This file holds volume per atom and minimum optical phonon frequency for 8 crystals of space group I4mm that contain sulfur. The values come from MACE-MPA-0 calculations run in MACE. The column for mean atomic mass is taken from the formula. No calculation was needed for it.

| crystal | volume per atom (Å³) | mean atomic mass (u) | min. optical phonon at Γ (cm⁻¹) |
|---|---|---|---|
| ZrPtGe3S7 | 23.377 | 60.72 | −147.1 |
| LaLuMgS4 | 22.250 | 66.63 | −109.5 |
| MgPb4Se4S | 28.198 | 120.10 | −103.7 |
| TaVS5 | 32.463 | 56.03 | −94.0 |
| TaNbS5 | 35.055 | 62.02 | −91.1 |
| Ca3Zr2Te3S4 | 29.643 | 67.81 | −79.3 |
| Ba4BiPS | 41.801 | 117.33 | −67.5 |
| ScBiSO2 | 15.897 | 63.60 | 33.6 |

Ba4BiPS has the largest volume per atom in the table, 41.801 Å³. ScBiSO2 has the smallest volume per atom, 15.897 Å³. The minimum optical phonon frequency does not follow the volume per atom in any clear way in these data. Negative entries in the phonon table mark imaginary frequencies. A structure with an imaginary frequency is not stable in the form given here.